For 8 films that contain gallium, we calculated the electron affinity and minimum direct gap with HSE06 in VASP 6.6.1, and the results are collected below. For the structures, we used geometries relaxed with PBEsol.

```
crystal           crystal structure    film  electron affinity (eV)  minimum direct gap (eV)
GaIn2As3(100)                 I-4m2   6.3 Å                     4.4                      1.4
AlGaInSb3(11-20)               P3m1   8.9 Å                     3.8                      1.7
AlGaSbP(11-20)                 P3m1   8.2 Å                     3.6                      1.9
VGaC2(11-20)                 P6_3mc   5.0 Å                     3.9                      1.2
GaAs(110)               zinc blende  10.1 Å                     4.0                      1.9
AlGa2Sb3(100)                  Imm2   4.3 Å                     3.5                      2.0
GaAgTe2(110)                  I-42d   8.9 Å                     3.7                      2.1
Al2GaP3(11-20)                 P3m1   3.9 Å                     3.5                      3.0
```

Crystals with a larger minimum direct gap mostly show a smaller electron affinity, with some exceptions. Comparing GaAs(110) and AlGaInSb3(11-20) shows an exception. The minimum direct gap is larger for GaAs(110) (1.9 eV) than for AlGaInSb3(11-20) (1.7 eV). The electron affinity, however, is larger for GaAs(110) (4.0 eV) than for AlGaInSb3(11-20) (3.8 eV). The mean electron affinity is 3.6 eV for the 4 crystals that contain aluminium and 4.0 eV for all the others.